Electron affinity, band gap and ionisation energy in a set of films with (110) faces

Here we have calculated the electron affinity, band gap and ionisation energy for 11 films with (110) faces, using PBE0@PBE as the method and GPAW as the program, and collected the results in a table. Before these calculations, the crystal structures had already been relaxed with a different method, PBE.

```
crystal          crystal structure    film  electron affinity (eV)  band gap (eV)  ionisation energy (eV)
MgO(110)                 rock salt   9.0 Å                   2.075          4.340                   6.415
BN(110)                zinc blende   7.7 Å                   3.288          4.599                   7.887
Pb6Te2SeS3(110)               P2/m   7.6 Å                   3.752          1.901                   5.653
InP(110)               zinc blende  16.9 Å                   3.783          2.131                   5.914
Rb2BrCl(110)                P4/mmm  14.5 Å                   0.922          5.787                   6.709
GaAs(110)              zinc blende  12.2 Å                   3.532          2.093                   5.625
AlAs(110)              zinc blende  10.1 Å                   4.045          2.054                   6.099
NaCl(110)                rock salt  14.1 Å                   1.344          6.355                   7.699
SrS(110)                 rock salt  12.9 Å                   1.387          3.853                   5.240
AlB2P3(110)                 Cmc2_1  10.3 Å                   3.511          2.393                   5.904
ZnTe(110)              zinc blende  13.1 Å                   3.035          3.058                   6.093
```

The ionisation energy and the band gap generally go up together here: where the ionisation energy is higher, the band gap is usually larger too. The comparison of AlAs(110) with SrS(110) goes against the trend. Although AlAs(110) has the higher ionisation energy of the two, 6.099 eV rather than 5.240 eV, its band gap is smaller: 2.054 eV against 3.853 eV. Of all the crystals listed, BN(110) has the highest ionisation energy (7.887 eV) and SrS(110) the lowest (5.240 eV).